The following table gathers 16 crystals of space group Pmn2_1, together with their maximum zone-centre phonon frequency without LO shift and longitudinal speed of sound as calculated at the PET-OMAD-S level in UPET 0.3.1.

| crystal | max. phonon at Γ, no LO shift (cm⁻¹) | longitudinal speed of sound (km/s) |
|---|---|---|
| AlHO2 | 2051.65 | 10.284 |
| In2AsP | 317.31 | 4.274 |
| GaInS2 | 354.66 | 3.586 |
| CuAg2Pb | 170.48 | 3.072 |
| InPd2P | 368.76 | 4.488 |
| MgCdW2O6 | 718.78 | 5.866 |
| GePb2C | 469.37 | 3.196 |
| Ge7C | 545.10 | 4.964 |
| Li3SbO4 | 722.14 | 5.176 |
| In2PBr | 315.53 | 2.937 |
| Li3BiO4 | 632.80 | 4.319 |
| MgHg2S3 | 340.93 | 3.607 |
| TiPdSi2 | 392.59 | 6.004 |
| Pt2SiSn | 376.65 | 4.179 |
| InPd2As | 228.69 | 4.211 |
| Ge3C | 619.75 | 5.608 |

On the whole, the maximum zone-centre phonon frequency without LO shift rises along with the longitudinal speed of sound: where the longitudinal speed of sound is higher, the maximum zone-centre phonon frequency without LO shift is usually higher too. Not every pair follows the trend. Compare In2AsP and GePb2C: the longitudinal speed of sound is 4.274 km/s for In2AsP and 3.196 km/s for GePb2C, while the maximum zone-centre phonon frequency without LO shift is 317.31 cm⁻¹ and 469.37 cm⁻¹, so here the maximum zone-centre phonon frequency without LO shift is lower for the crystal whose longitudinal speed of sound is higher. A further exception is TiPdSi2. Its longitudinal speed of sound of 6.004 km/s is higher than that of Li3BiO4, which has 4.319 km/s, but its maximum zone-centre phonon frequency without LO shift is lower, at 392.59 cm⁻¹ compared with 632.80 cm⁻¹. For the 4 crystals in the table that contain oxygen, the maximum zone-centre phonon frequency without LO shift averages 1031.34 cm⁻¹. The other crystals have a mean maximum zone-centre phonon frequency without LO shift of 374.99 cm⁻¹.